Calculated formation energy, minimum direct gap, lattice parameter a and density for crystals of space group P3m1 that contain hydrogen

The table gives calculated formation energy, minimum direct gap, lattice parameter a and density for 6 crystals of space group P3m1 that contain hydrogen. The calculations were done in GPAW at the PBE level.

```
crystal,formation energy (eV/atom),minimum direct gap (eV),a (Å),density (g/cm³)
CaGaGeH,-0.41,0.8,4.1646,4.2
SrGaSiH,-0.40,1.0,4.2087,4.0
BaAlGeH,-0.52,1.2,4.3829,4.5
BaAlSiH,-0.44,1.2,4.3363,3.8
SrGaSnH,-0.45,0.4,4.4846,5.1
SrGaGeH,-0.47,0.4,4.2624,4.8
```

SrGaSnH comes out with the largest lattice parameter a in the table, 4.4846 Å, while CaGaGeH has the smallest, 4.1646 Å. In general, the lattice parameter a goes down as the formation energy goes up, although not in every case. SrGaSiH and CaGaGeH depart from this pattern. The formation energy is higher for SrGaSiH (-0.40 eV/atom) than for CaGaGeH (-0.41 eV/atom), yet the lattice parameter a of SrGaSiH, at 4.2087 Å, is larger than the 4.1646 Å found for CaGaGeH. In SrGaSiH 4.2087 Å, SrGaGeH 4.2624 Å, SrGaSnH 4.4846 Å, only one element is replaced, each time by the one below it in the same group, and the lattice parameter a keeps rising.